# Calculated minimum direct gaps of crystals that contain tin

The minimum direct gaps of 11 crystals that contain tin were calculated with PBE in CP2K, and the results are collected in the following table. All values refer to crystal structures that had been relaxed with rVV10 in an earlier step. Unlike the other columns, the mean atomic mass is determined by the formula alone and was not calculated.

```
crystal	mean atomic mass (u)	minimum direct gap (eV)
GeSnO2 (Cmc2_1)	56	2.1
HfGe3Sn2O9 (P4mm)	52	2.1
TaSn2BiO6 (Pmm2)	72	1.7
BaSnO2 (Cmc2_1)	72	1.3
CdSnO2 (Cmc2_1)	66	1.2
SnS2 (CdI2 type)	61	1.2
SrSnO2 (Cmc2_1)	60	0.9
SnSe (Pnma)	99	0.9
Pt3SnSe4S4 (P2/m)	96	0.6
Ge4SnTe4S (R3m)	95	0.5
GeSnTe2 (Pmn2_1)	112	0.4
```

The mean minimum direct gap is 1.6 eV for the 6 crystals that contain oxygen and 0.7 eV for all other crystals in the table. Minimum direct gap and mean atomic mass are negatively correlated in this set: crystals whose minimum direct gap is larger mostly have a lower mean atomic mass. TaSn2BiO6 and SrSnO2 run counter to this tendency. With 1.7 eV, TaSn2BiO6 has a larger minimum direct gap than SrSnO2 with 0.9 eV, but a higher mean atomic mass: 72 u compared with 60 u. Likewise, SnSe combines a larger minimum direct gap than Ge4SnTe4S (0.9 eV versus 0.5 eV) with a higher mean atomic mass (99 u versus 95 u).